The table below lists the density of states near the Fermi level and maximum atomic spin moment of 8 films that contain cobalt, as calculated with r2SCAN in VASP. Prior to these calculations, LDA had been used to relax the crystal structures.

| crystal | crystal structure | film | DOS within 0.2 eV of the Fermi level (states/eV per atom) | max. spin moment of an atom (μB) |
|---|---|---|---|---|
| MnCoSi(010) | Pnma | 7.1 Å | 0.497 | 3.55 |
| FeCoNiPt(110) | P4mm | 5.5 Å | 0.728 | 3.23 |
| Fe2CoNi(110) | P4/mmm | 6.0 Å | 0.639 | 3.08 |
| Fe2CoNi2Pt(100) | – | 12 Å, Pt at the surface | 0.670 | 2.79 |
| FeCoNi(100) | – | 12 Å, Co at the surface | 0.843 | 2.68 |
| CoRh(100) | Pmmn | 5.2 Å | 0.982 | 2.19 |
| CoPd(10-10) | P-3m1 | 6.8 Å | 0.747 | 2.11 |
| Co4Cu(001) | Immm | 18.2 Å | 0.761 | 1.95 |

The maximum atomic spin moment ranged from 1.95 μB for Co4Cu(001) to 3.55 μB for MnCoSi(010). On the whole, where the maximum atomic spin moment was larger, the density of states near the Fermi level was lower. This tendency did not hold for FeCoNi(100) and CoPd(10-10). Although FeCoNi(100) had the larger maximum atomic spin moment (2.68 μB against 2.11 μB), its density of states near the Fermi level of 0.843 states/eV per atom was higher than the 0.747 states/eV per atom of CoPd(10-10). A mean maximum atomic spin moment of 2.95 μB was found for the 4 crystals that contain nickel, against 2.45 μB for the rest.